# Calculated density of states near the Fermi level and work function of films with (110) faces that contain titanium

We calculated the density of states near the Fermi level and work function of 10 films with (110) faces that contain titanium. The calculations used r2SCAN and were run in VASP. All structures come from an earlier relaxation with PBEsol.

<table>
<tr><th>crystal</th><th>crystal structure</th><th>film</th><th>DOS within 0.2 eV of the Fermi level (states/eV per atom)</th><th>work function (eV)</th></tr>
<tr><td>TiTa2W2C5(110)</td><td>I4/mmm</td><td>8.8 Å</td><td>0.42</td><td>3.77</td></tr>
<tr><td>HfTiSi4(110)</td><td>F222</td><td>6.3 Å</td><td>0.48</td><td>4.00</td></tr>
<tr><td>Ti(110)</td><td>fcc</td><td>14.3 Å</td><td>1.33</td><td>3.28</td></tr>
<tr><td>TiRh2W(110)</td><td>P4/mmm</td><td>5.9 Å</td><td>0.90</td><td>4.39</td></tr>
<tr><td>TiH2(110)</td><td>fluorite</td><td>6.2 Å</td><td>0.58</td><td>3.05</td></tr>
<tr><td>Ti8V4C3O3(110)</td><td>–</td><td>7 Å, V at the surface</td><td>0.52</td><td>3.34</td></tr>
<tr><td>TiW6(110)</td><td>C2/m</td><td>4.3 Å</td><td>0.97</td><td>4.50</td></tr>
<tr><td>TiTaSi4(110)</td><td>C2/m</td><td>3.4 Å</td><td>0.65</td><td>3.82</td></tr>
<tr><td>Ti7Ru14Si5Sn2(110)</td><td>–</td><td>15 Å, Sn at the surface</td><td>0.34</td><td>4.29</td></tr>
<tr><td>HfTi2N3(110)</td><td>I4/mmm</td><td>4.3 Å</td><td>0.51</td><td>2.41</td></tr>
</table>

Across these crystals, the work function says little about the density of states near the Fermi level. The density of states near the Fermi level is highest for Ti(110) (1.33 states/eV per atom) and lowest for Ti7Ru14Si5Sn2(110) (0.34 states/eV per atom).